Calculated formation energy and mean nearest-neighbour distance for crystals of space group Pm

For 11 crystals of space group Pm, the formation energy and mean nearest-neighbour distance were calculated with LDA, using CP2K 2026.2, and are listed in the table.

| crystal | formation energy (eV/atom) | mean nearest-neighbour distance (Å) |
|---|---|---|
| Si3Ge2SnN8 | −0.829 | 1.76 |
| ScAlGa2N4 | −1.299 | 1.92 |
| YAlGa2N4 | −1.181 | 1.93 |
| MgScGaSnN4 | −0.950 | 2.00 |
| CoNi3Si3Ge | −0.489 | 2.25 |
| Fe2TeSe3 | −0.333 | 2.36 |
| Si4Ge11Sn | 0.042 | 2.39 |
| GeSn6C | 0.435 | 2.39 |
| Si2Ge11Sn3 | 0.067 | 2.44 |
| Ge11Sn5 | 0.078 | 2.48 |
| MgZnCd2Te4 | −0.480 | 2.70 |

Of all entries, ScAlGa2N4 shows the lowest formation energy, −1.299 eV/atom, while GeSn6C shows the highest, 0.435 eV/atom. As a rule, the formation energy is higher where the mean nearest-neighbour distance is larger, though the trend is not strict. One exception is MgZnCd2Te4. Its mean nearest-neighbour distance of 2.70 Å is larger than the 2.39 Å of GeSn6C, but its formation energy, −0.480 eV/atom, is lower than that of GeSn6C, 0.435 eV/atom.